Density of states near the Fermi level and substitution energy of scandium-doped crystals

For each of 14 scandium-doped crystals, the following table gives the density of states near the Fermi level and substitution energy as calculated with r2SCAN in GPAW 26.7.0.

\begin{tabular}{lrrrr}
\hline
crystal & crystal structure & defect & DOS within 0.4 eV of the Fermi level (states/eV per atom) & substitution energy (eV) \\
\hline
Ta2Si & I4/mcm & Sc-doped, cell of 24 atoms & 0.543 & 0.051 \\
CaHgGeSb2 & P-6m2 & Sc-doped, cell of 30 atoms & 0.429 & 0.083 \\
HfB2 & P6/mmm & Sc-doped, cell of 24 atoms & 0.093 & 0.118 \\
CaPtSi3 & I4mm & Sc-doped, cell of 25 atoms & 0.274 & 0.459 \\
CrO2 & P4\_2/mnm & Sc-doped, cell of 24 atoms & 0.304 & -2.146 \\
YPt5 & P6/mmm & Sc-doped, cell of 36 atoms & 0.639 & 1.212 \\
YB2 & P6/mmm & Sc-doped, cell of 24 atoms & 0.291 & -0.497 \\
TiB2 & P6/mmm & Sc-doped, cell of 24 atoms & 0.122 & 0.636 \\
Zr6In2Co & P-62m & Sc-doped, cell of 27 atoms & 1.044 & -0.163 \\
CaSi2 & R-3m & Sc-doped, cell of 24 atoms & 0.243 & 0.362 \\
MgZn2 & cubic Laves & Sc-doped, cell of 24 atoms & 0.290 & -0.929 \\
Zr2Al4C5 & R-3m & Sc-doped, cell of 33 atoms & 0.158 & 0.615 \\
Ti7Nb3Si6 & P-62m & Sc-doped, cell of 32 atoms & 0.741 & -0.104 \\
ZrBeB & P-6m2 & Sc-doped, cell of 24 atoms & 0.400 & 0.850 \\
\hline
\end{tabular}

Among these crystals, Sc-doped Zr6In2Co has the highest density of states near the Fermi level, 1.044 states/eV per atom, and Sc-doped HfB2 the lowest density of states near the Fermi level, 0.093 states/eV per atom. Comparing the density of states near the Fermi level with the substitution energy across the table reveals no systematic trend.

Defect energies are for neutral defects, with atoms exchanged with the pure elements.